The table below holds the ionisation energy, electron affinity and surface energy for 9 films with (11-20) faces. All values are computed with PBE in VASP.

```
crystal           crystal structure    film  ionisation energy (eV)  electron affinity (eV)  surface energy (J/m²)
AlGa2SbP2(11-20)               P3m1   6.1 Å                    5.14                     4.8                   0.57
CrAuO2(11-20)                  R-3m   7.6 Å                    4.37                     4.3                   1.18
ScInN2(11-20)                  R-3m   6.5 Å                    4.28                     4.2                   1.84
Al2In3P5(11-20)                 R3m   8.2 Å                    5.47                     4.0                   0.63
GaAlAs2(11-20)                 P3m1  10.1 Å                    5.25                     3.9                   0.56
InAlSb2(11-20)                 P3m1   9.1 Å                    4.88                     3.9                   0.36
ScAlInN3(11-20)                P3m1   7.9 Å                    4.08                     3.8                   1.97
MgCdTe2(11-20)                 P3m1   9.3 Å                    5.66                     3.7                   0.22
Sc2SeC(11-20)                  R-3m   5.3 Å                    3.65                     3.6                   1.62
```

The ionisation energy is highest for MgCdTe2(11-20), at 5.66 eV, and lowest for Sc2SeC(11-20), at 3.65 eV. Crystals with a higher surface energy mostly have a lower ionisation energy. Compare Al2In3P5(11-20) with InAlSb2(11-20). With 0.63 J/m² against 0.36 J/m², Al2In3P5(11-20) has a higher surface energy, yet its ionisation energy of 5.47 eV is higher than the 4.88 eV of InAlSb2(11-20). For the 3 crystals that contain scandium, the ionisation energy averages 4.00 eV, against 5.13 eV for the remaining ones.